# Volume per atom, formation energy and density across crystals that contain nitrogen

Values for volume per atom, formation energy and density of 9 crystals that contain nitrogen come from SevenNet-0 calculations run in SevenNet. The mean atomic mass is not a computed result, it follows from the formula.

```
crystal    structure  volume per atom (Å³)  formation energy (eV/atom)  density (g/cm³)  mean atomic mass (u)
VMoN2           R-3m                  9.55                      -0.657             7.61                 43.73
TiNb3N4        P-6m2                 10.85                      -1.135             7.32                 47.83
TaN            P-62m                 11.55                      -0.986            14.02                 97.48
Zr4CN3          Cmmm                 12.51                      -1.538             6.95                 52.37
LaCN2F          Cmcm                 13.47                      -1.752             4.88                 39.59
SiGeSn2N4       Pma2                 13.80                      -0.184             5.93                 49.27
GaIn2N3           Cc                 14.50                      -0.108             6.52                 56.90
Ca2NF          P-3m1                 16.08                      -1.997             2.92                 28.29
In2AgN        P4/mmm                 24.31                       0.691             6.00                 87.88
```

A larger volume per atom usually goes with a lower density. One exception is GaIn2N3. Its volume per atom is larger than that of LaCN2F (14.50 Å³ vs 13.47 Å³), but its density is higher (6.52 g/cm³ vs 4.88 g/cm³). Heavier atoms explain it: 56.90 u on average for GaIn2N3 against 39.59 u for LaCN2F. As density is mean atomic mass divided by volume per atom, this outweighs the larger volume per atom of GaIn2N3.